# Calculated mean nearest-neighbour distance, net spin moment per atom and band gap of sheets that contain oxygen

The table below lists the mean nearest-neighbour distance, net spin moment per atom and band gap of 7 sheets that contain oxygen, as I calculated them with r2SCAN+rVV10 in the unnamed code.

```
crystal               form  mean nearest-neighbour distance (Å)  net moment per atom (μB)  band gap (eV)
Cr2InFeI4O4   single layer                               2.2595                      0.92          0.347
NiIClO8           2 layers                               1.6444                      0.18          1.814
CrClO             2 layers                               2.0881                      1.00          1.600
Cr2InFeCl4O4  single layer                               2.1363                      0.92          0.715
CoMoTeO6          2 layers                               1.8476                      0.33          1.575
MnCrAl2Cl4O4  single layer                               2.0271                      0.58          0.574
VCrCl2O2      single layer                               2.0932                      0.83          0.325
```

- Of the crystals listed, CrClO has the largest net spin moment per atom (1.00 μB) and NiIClO8 the smallest net spin moment per atom (0.18 μB).
- The net spin moment per atom tends to grow with the mean nearest-neighbour distance, with some exceptions.
- The tendency does not hold for Cr2InFeI4O4 and CrClO. The mean nearest-neighbour distance of Cr2InFeI4O4 is larger (2.2595 Å against 2.0881 Å), but its net spin moment per atom (0.92 μB) is smaller than that of CrClO (1.00 μB).